Calculations with PET-OMat-S in UPET 0.3.1 provide the density and mean nearest-neighbour distance of the 8 crystals of four elements gathered in the table below. Of the quantities in the table, only the mean atomic mass is not a calculated result, being given by the formula of each crystal.

| crystal | structure | mean atomic mass (u) | density (g/cm³) | mean nearest-neighbour distance (Å) |
|---|---|---|---|---|
| ZrNb2Mo2N5 | Imm2 | 53.90 | 8.15 | 2.160 |
| Sr2FeOsO6 | I4/mmm | 51.73 | 6.85 | 2.139 |
| Be3Cd2TeS4 | R3m | 50.77 | 4.20 | 2.250 |
| Zn4Te2SeS | Amm2 | 78.47 | 5.09 | 2.493 |
| Zr2SiGeO8 | Cmm2 | 34.26 | 5.22 | 1.891 |
| HfTa4NbC4 | C2/m | 104.32 | 13.14 | 2.198 |
| TiAlRhRu | P4mm | 69.71 | 8.17 | 2.622 |
| CsYHgSe3 | Cmcm | 109.89 | 5.55 | 2.881 |

Comparing the mean atomic mass with the mean nearest-neighbour distance, one finds that the two mostly rise together, a higher mean atomic mass going with a larger mean nearest-neighbour distance in most of the table. The tendency does not hold everywhere. Compared with Be3Cd2TeS4, ZrNb2Mo2N5 has the higher mean atomic mass (53.90 u against 50.77 u) but a mean nearest-neighbour distance that is smaller, 2.160 Å against 2.250 Å.